We compute the Young's modulus and elastic constant C11 of 11 crystals of three elements with PBE, using the unnamed plane-wave code, and collect the results in the table.

```
crystal   structure  Young's modulus (GPa)  C11 (GPa)
Al3InO6          R3                 275.41      384.7
InCu2Sb       P-6m2                  81.24      109.9
ScInO3         R-3c                 151.22      259.8
Zr3Sn3N8        P-6                  49.43      113.9
Zn2SnO4      spinel                 127.78      182.1
ZrSn3S8        R-3m                  56.10       71.4
Zn3Sb2P4      P-43m                  18.61       74.6
GaInSb2         R3m                  56.76       71.8
Rb2ClF       P4/mbm                  17.72       30.9
TiAlRu2     Heusler                 244.28      332.8
GaIn4P5         R3m                  84.89      111.1
```

Where the Young's modulus is higher, the elastic constant C11 is usually higher too. An exception is InCu2Sb, whose Young's modulus of 81.24 GPa is higher than that of Zr3Sn3N8 (49.43 GPa), while its elastic constant C11, 109.9 GPa, is lower than that of Zr3Sn3N8, 113.9 GPa. For the 3 crystals that contain oxygen, the mean Young's modulus is 184.80 GPa, while the remaining crystals average 76.13 GPa.